We list below the maximum shift of a host atom and defect formation energy of 10 point defects in crystals that contain scandium. None of these numbers is measured: all come from PBEsol calculations run in VASP.

```
crystal    crystal structure                                               defect  max. shift of a host atom (Å)  defect formation energy (eV)
ScInN2                 P-6m2                  In-on-Sc antisite, cell of 32 atoms                           0.05                          3.90
ScTi2Pt9              P4/mmm                     H interstitial, cell of 25 atoms                           0.06                          0.54
Sc5InN6                P-3m1    In-on-Sc antisite (site 3 of 3), cell of 36 atoms                           0.07                          4.75
Sc3InN4               I4/mmm    In-on-Sc antisite (site 2 of 2), cell of 32 atoms                           0.08                          4.70
ScAl2            cubic Laves                  Al-on-Sc antisite, cell of 24 atoms                           0.11                          2.45
YSc3InN5                  Cm  N vacancy (next to 2 In and 4 Sc), cell of 29 atoms                           0.16                          2.31
ScAlIn2N4               C2/m                         Sc vacancy, cell of 31 atoms                           0.16                          8.76
ScTe                P6_3/mmc                    Sc interstitial, cell of 33 atoms                           0.31                          4.60
ScCoTe                 P-43m                         Co vacancy, cell of 23 atoms                           0.53                          0.38
ScGaIn4N6               C2/m                     N interstitial, cell of 25 atoms                           0.72                          2.33
```

For these crystals, the maximum shift of a host atom does not rise or fall in any regular way with the defect formation energy. The maximum shift of a host atom is largest for the N interstitial in ScGaIn4N6, at 0.72 Å, and smallest for the In-on-Sc antisite in ScInN2, at 0.05 Å. Defect energies are for atoms exchanged with the pure elements, and the defects are neutral.